**Densities of states near the Fermi level of crystals of space group Pm**

The rows hold 9 crystals of space group Pm. Their densities of states near the Fermi level are calculated values, obtained with LDA (VWN) in FLEUR MaX-R8.1. The geometries come from an earlier relaxation with PBE. The mean atomic mass was not computed. It is read off the chemical formula.

| crystal | DOS within 0.2 eV of the Fermi level (states/eV per atom) | mean atomic mass (u) |
|---|---|---|
| Pt3IrSi2Ge2 | 0.29 | 122 |
| Cu2Ag3PdSn2 | 0.31 | 99 |
| Al3Ga3Ni2Pt2 | 0.23 | 80 |
| Ni3Cu3Sn2 | 0.52 | 76 |
| NiPd2PtSi4 | 0.30 | 72 |
| Ni2Pd2SiGe3 | 0.33 | 72 |
| TiNiMo2Si4 | 0.50 | 51 |
| ZrTi3Si4 | 0.32 | 43 |
| Fe3CoB4 | 0.74 | 34 |

Where the mean atomic mass is higher, the density of states near the Fermi level is mostly lower. Ni3Cu3Sn2 and ZrTi3Si4 go against this. Ni3Cu3Sn2 has the higher mean atomic mass (76 u against 43 u) but the higher density of states near the Fermi level (0.52 states/eV per atom against 0.32 states/eV per atom). Fe3CoB4 has the highest density of states near the Fermi level in the table, 0.74 states/eV per atom. Al3Ga3Ni2Pt2 has the lowest density of states near the Fermi level, 0.23 states/eV per atom. The 3 crystals that contain platinum have a mean density of states near the Fermi level of 0.27 states/eV per atom. The others average 0.45 states/eV per atom.